Band gap and formation energy of crystals of space group Cmcm

This table gives calculated band gap and formation energy for 9 crystals of space group Cmcm. The method is rev-vdW-DF2, and the calculations were done in Quantum ESPRESSO. The mean atomic mass is taken from the formula of each crystal. It is not a result of the calculations.

| crystal | mean atomic mass (u) | band gap (eV) | formation energy (eV/atom) |
|---|---|---|---|
| SnTe | 123 | 0.00 | −0.28 |
| GaIn2N3 | 57 | 0.00 | 0.00 |
| Ti2TeSeC | 63 | 0.00 | −0.59 |
| Ge2SbTe2I3 | 113 | 0.00 | −0.28 |
| Ge2SbSe2I3 | 101 | 0.53 | −0.38 |
| InB2N3 | 30 | 0.68 | −0.41 |
| Ge2SbS2I3 | 89 | 0.74 | −0.46 |
| AlGaBN3 | 25 | 2.34 | −0.68 |
| GaB2N3 | 22 | 2.51 | −0.76 |

In most pairs of crystals, the one with the larger band gap has the lower formation energy. Compare Ge2SbSe2I3 with Ti2TeSeC. With 0.53 eV against 0.00 eV, Ge2SbSe2I3 has the larger band gap. Its formation energy, however, is higher, at −0.38 eV/atom against −0.59 eV/atom.

Splitting the table helps here. The 3 crystals that contain boron have a mean band gap of 1.84 eV, the others one of 0.21 eV. Replacing one element by the next one down its group lowers the band gap each time: Ge2SbS2I3 0.74 eV, Ge2SbSe2I3 0.53 eV, Ge2SbTe2I3 0.00 eV.